For 8 films that contain nitrogen, the ionisation energy, band gap, mean nearest-neighbour distance and surface energy were calculated with HSE06 using the unnamed plane-wave code. The results are given below.

<table>
<tr><th>crystal</th><th>crystal structure</th><th>film</th><th>ionisation energy (eV)</th><th>band gap (eV)</th><th>mean nearest-neighbour distance (Å)</th><th>surface energy (J/m²)</th></tr>
<tr><td>Ba3ZnN2O(110)</td><td>P4/mmm</td><td>11.5 Å</td><td>2.7</td><td>1.34</td><td>2.26</td><td>0.33</td></tr>
<tr><td>ZnCN2(110)</td><td>I-42d</td><td>9.3 Å</td><td>6.9</td><td>4.59</td><td>1.39</td><td>0.34</td></tr>
<tr><td>CdCN2(11-20)</td><td>R-3m</td><td>15.9 Å</td><td>5.5</td><td>3.33</td><td>1.50</td><td>0.45</td></tr>
<tr><td>MgCN2(11-20)</td><td>P6_3/mmc</td><td>6.5 Å</td><td>6.3</td><td>4.60</td><td>1.43</td><td>0.67</td></tr>
<tr><td>MgZn2N2(10-11)</td><td>P-3m1</td><td>5.1 Å</td><td>4.2</td><td>1.15</td><td>2.07</td><td>1.01</td></tr>
<tr><td>Mg2SbN3(100)</td><td>Cmc2_1</td><td>15.4 Å</td><td>5.6</td><td>2.74</td><td>1.99</td><td>1.34</td></tr>
<tr><td>ZrZnN2(11-20)</td><td>P3m1</td><td>9.8 Å</td><td>4.9</td><td>3.28</td><td>1.97</td><td>1.52</td></tr>
<tr><td>GeN2(001)</td><td>Pa-3</td><td>7.0 Å</td><td>5.5</td><td>2.18</td><td>1.61</td><td>1.85</td></tr>
</table>

Where the mean nearest-neighbour distance is larger, the band gap is usually smaller. The tendency does not hold for Ba3ZnN2O(110) and MgZn2N2(10-11). Although Ba3ZnN2O(110) has the larger mean nearest-neighbour distance, 2.26 Å compared with 2.07 Å, its band gap of 1.34 eV is larger than the 1.15 eV of MgZn2N2(10-11). At 4.60 eV, the band gap of MgCN2(11-20) is the largest in the set. That of MgZn2N2(10-11), 1.15 eV, is the smallest.